## Calculated outward shift of the neighbours, defect formation energy and maximum shift of a host atom of point defects in crystals that contain antimony

These are my PET-OMAD-S results from UPET for 10 point defects in crystals that contain antimony, listing the outward shift of the neighbours, defect formation energy and maximum shift of a host atom of each.

```
crystal	crystal structure	defect	mean outward shift of neighbours (Å)	defect formation energy (eV)	max. shift of a host atom (Å)
AlGa2Sb2As	Imm2	As-on-Ga antisite (next to 4 Sb), cell of 30 atoms	0.072	1.241	0.08
CaZn2Sb2	P-3m1	Ca vacancy, cell of 29 atoms	-0.104	3.127	0.11
TlSbPBr	R3m	Sb vacancy, cell of 27 atoms	0.113	1.974	0.14
Al3In3Sb5As	Pm	As-on-Sb antisite (site 4 of 5), cell of 24 atoms	-0.120	-0.324	0.15
AlInSbN	P3m1	Al-on-Sb antisite, cell of 36 atoms	-0.078	1.097	0.18
AlBSb2	R3m	B-on-Al antisite, cell of 28 atoms	-0.265	0.801	0.30
Ga4Sb3P	P-43m	Ga vacancy, cell of 31 atoms	-0.342	1.965	0.43
AlGaInSb3	Cm	Ga vacancy, cell of 35 atoms	-0.390	2.104	0.51
Ga6Sb3As2P	Cm	Ga vacancy (site 6 of 6), cell of 23 atoms	-0.312	2.307	0.80
In3Sb2As	P3m1	As vacancy, cell of 23 atoms	-0.281	2.059	0.97
```

- The outward shift of the neighbours ranges from -0.390 Å for the Ga vacancy in AlGaInSb3 up to 0.113 Å for the Sb vacancy in TlSbPBr.
- As a rough trend, the entries with a larger outward shift of the neighbours have a smaller maximum shift of a host atom.
- It doesn't hold for every pair. For the As vacancy in In3Sb2As I get an outward shift of the neighbours of -0.281 Å and a maximum shift of a host atom of 0.97 Å, for the Ga vacancy in Ga4Sb3P an outward shift of the neighbours of -0.342 Å and a maximum shift of a host atom of 0.43 Å, so the As vacancy in In3Sb2As has the larger outward shift of the neighbours but its maximum shift of a host atom is larger.

The defects are neutral, and their energies refer to atoms exchanged with the pure elements.